## Ionisation energy and mean nearest-neighbour distance across sheets that contain boron

Here we give calculated ionisation energy and mean nearest-neighbour distance for 8 sheets that contain boron. All values come from LDA runs in Quantum ESPRESSO.

\begin{tabular}{lrrr}
\hline
crystal & form & ionisation energy (eV) & mean nearest-neighbour distance (Å) \\
\hline
BSb & single layer & 4.70 & 2.121 \\
B2SbN & single layer & 4.71 & 1.638 \\
BAs & 2 layers & 5.19 & 1.934 \\
BP & single layer & 5.28 & 1.836 \\
B2AsN & single layer & 5.36 & 1.585 \\
AlBN2 & single layer & 5.51 & 1.526 \\
InB2N3 & single layer & 5.55 & 1.550 \\
BN & turned 180°, B over N & 6.12 & 1.437 \\
\hline
\end{tabular}

Broadly, a higher ionisation energy goes with a smaller mean nearest-neighbour distance in this set. Compare BAs and B2SbN: BAs has the higher ionisation energy, 5.19 eV against 4.71 eV, yet its mean nearest-neighbour distance of 1.934 Å is larger than the 1.638 Å found for B2SbN.

BSb and B2SbN have nearly the same ionisation energy (4.70 eV and 4.71 eV) but clearly different mean nearest-neighbour distances (2.121 Å and 1.638 Å). The largest mean nearest-neighbour distance in the table belongs to BSb (2.121 Å), the smallest to BN (1.437 Å).